Crystals that contain lithium: calculated formation energy, elastic constant C12 and elastic constant C11

We calculated the formation energy, elastic constant C12 and elastic constant C11 of 10 crystals that contain lithium with MACE-MPA-0 in MACE. The results are collected in the table below.

| crystal | structure | formation energy (eV/atom) | C12 (GPa) | C11 (GPa) |
|---|---|---|---|---|
| LiInS2 | R3m | -0.8634 | 51.82 | 82.0 |
| Li2Ga2CdSn | R3m | -0.1811 | 22.88 | 59.8 |
| LiSnPb | P6_3/mmc | -0.1008 | 56.52 | 43.9 |
| NaLi3Nb4N8 | R-3m | -0.8522 | 108.45 | 377.0 |
| LiGa2Au | Heusler | -0.3235 | 61.79 | 55.6 |
| NaLiNbSbS6 | R3 | -0.7076 | 35.63 | 66.9 |
| LiGaO2 | R-3m | -2.1066 | 97.50 | 306.9 |
| Li6IClO2 | P4/mmm | -1.7168 | 35.98 | 78.0 |
| Li2TiAl | Heusler | 0.0941 | 33.15 | 92.8 |
| LiAgB2C2 | P-3m1 | -0.0077 | 117.47 | 410.1 |

For these crystals, the elastic constant C12 and the formation energy are not related in any obvious way. For NaLiNbSbS6 and Li6IClO2, the elastic constant C12 is 35.63 GPa and 35.98 GPa, respectively, which is nearly the same. The formation energy is -0.7076 eV/atom and -1.7168 eV/atom, which is clearly different. Of all crystals in the table, Li2TiAl has the highest formation energy and LiGaO2 the lowest.

Whether each of these crystals can be made is not something this kind of calculation can tell. Some of them exist only on paper.